Below are calculated minimum direct gaps for 9 crystals that contain strontium. The values come from HSE06 calculations run in VASP. The structures used here come from an earlier relaxation with r2SCAN. The mean atomic mass follows directly from the composition and is not a calculated quantity. These calculations do not show whether all of these crystals can be made. Some exist only on paper.

```
crystal           structure  mean atomic mass (u)  minimum direct gap (eV)
SrSnO3     cubic perovskite                  50.9                      3.9
RbSrCO3F              P-6m2                  36.0                      6.0
SrAl2C2               P-3m1                  33.1                      2.2
Sr2TiPbO6            P4/mmm                  52.6                      2.3
SrCaSb               I4/mmm                  83.2                      0.8
SrHf2PbO6            P4/mmm                  74.8                      4.5
SrAl2SnO6               R32                  35.6                      2.2
SrSnO3               I4/mcm                  50.9                      3.4
SrAl2P2            P6_3/mmc                  40.7                      2.0
```

There is no clear relation between minimum direct gap and mean atomic mass in this table.